Films that contain tellurium: mean nearest-neighbour distance and surface energy

For 9 films that contain tellurium, the table gives the mean nearest-neighbour distance and surface energy that Stillinger-Weber calculations in LAMMPS 22 Jul 2025 yield.

```
crystal          crystal structure    film  mean nearest-neighbour distance (Å)  surface energy (J/m²)
Cd6TeS5(100)                    C2  18.9 Å                                2.549                    0.9
ZnCdTeSe(11-20)                R3m  15.3 Å                                2.547                    0.7
HgZnTe2(110)                 I-42d   8.9 Å                                2.684                    0.6
Cd5TeSe2S2(100)               Imm2   8.6 Å                                2.584                    0.8
CdTe(110)              zinc blende   7.0 Å                                2.817                    0.6
ZnHg2TeS2(100)                Imm2   6.4 Å                                2.474                    0.7
Zn3Te2S(010)                    Cm   6.3 Å                                2.472                    0.8
CdHg2Te3(010)                 Imm2  13.8 Å                                2.798                    0.4
ZnHg2Te3(010)                 Imm2   6.7 Å                                2.698                    0.4
```

Of all entries, CdTe(110) has the largest mean nearest-neighbour distance, at 2.817 Å, and Zn3Te2S(010) the smallest mean nearest-neighbour distance, at 2.472 Å. The mean nearest-neighbour distance and the surface energy tend to move in opposite directions: a larger mean nearest-neighbour distance usually comes with a lower surface energy. Compare Cd6TeS5(100) with ZnHg2TeS2(100): the mean nearest-neighbour distance is 2.549 Å for Cd6TeS5(100) and 2.474 Å for ZnHg2TeS2(100), while the surface energy is 0.9 J/m² and 0.7 J/m². So the crystal with the larger mean nearest-neighbour distance here has the higher surface energy.